Below are lattice parameter c and c-axis lattice thermal conductivity at 300 K of 14 crystals of space group P4/nmm. All values were calculated in GPAW with PBEsol.

| crystal | c (Å) | c-axis lattice thermal conductivity at 300 K (W/(m K)) |
|---|---|---|
| CsKS | 8.1760 | 0.6 |
| CsLiSe | 7.8414 | 0.8 |
| RbCaAs | 7.8497 | 0.9 |
| CsCdP | 8.5659 | 0.9 |
| RbNaS | 7.5389 | 1.3 |
| KCdP | 7.6949 | 1.4 |
| NaMgAs | 7.1277 | 1.4 |
| RbLiS | 7.1949 | 1.6 |
| NaZnAs | 7.0446 | 1.6 |
| CaClF | 6.7512 | 2.0 |
| KLiSe | 7.1866 | 2.2 |
| KLiS | 6.9132 | 2.3 |
| LiBeAs | 6.1817 | 5.0 |
| LiBeP | 5.9913 | 6.1 |

In most cases a crystal with a larger lattice parameter c has a lower c-axis lattice thermal conductivity at 300 K. The trend does not hold for RbLiS and NaMgAs. RbLiS has the larger lattice parameter c, 7.1949 Å against 7.1277 Å, but its c-axis lattice thermal conductivity at 300 K is higher, 1.6 W/(m K) against 1.4 W/(m K). For the 6 crystals that contain lithium, the c-axis lattice thermal conductivity at 300 K averages 3.0 W/(m K). The remaining crystals average 1.3 W/(m K). The c-axis lattice thermal conductivity at 300 K is highest for LiBeP (6.1 W/(m K)) and lowest for CsKS (0.6 W/(m K)).